Using VASP 6.6.1 with PBEsol, we computed the density and mean nearest-neighbour distance of 13 crystals that contain silicon, and the table reports the results.

```
crystal        structure  density (g/cm³)  mean nearest-neighbour distance (Å)
NbMoSiC              R3m             7.12                               2.2598
CoPd3Pt4Si8           Pm            10.03                               2.3806
CaMgSi              Pnma             2.29                               2.8379
TaSiGe              P4mm            10.29                               2.7055
Ti2SiGe            P-6m2             4.82                               2.5668
Li4Cd2SiGeO8          Pm             4.40                               1.8261
Ti2ZnSi             Pmmm             5.47                               2.7035
Si2GeSn5           I-42m             5.14                               2.6452
Ni2Pt2SiGe3         I4mm            11.16                               2.4367
TiSiO4           P-42_1m             4.26                               1.8064
Mg4SiGe2SnO12         P1             4.37                               1.8099
Si5Sn2C             Cmm2             4.01                               2.2024
SiPb2N4            I-42d             8.52                               1.8805
```

The density ranges from 2.29 g/cm³ for CaMgSi to 11.16 g/cm³ for Ni2Pt2SiGe3. No systematic connection between the mean nearest-neighbour distance and the density is apparent in these results. A mean density of 4.34 g/cm³ is found for the 3 crystals that contain oxygen, compared with 6.88 g/cm³ for the rest. With almost equal mean nearest-neighbour distances (2.7055 Å for TaSiGe, 2.7035 Å for Ti2ZnSi), the two crystals still differ distinctly in density: 10.29 g/cm³ against 5.47 g/cm³.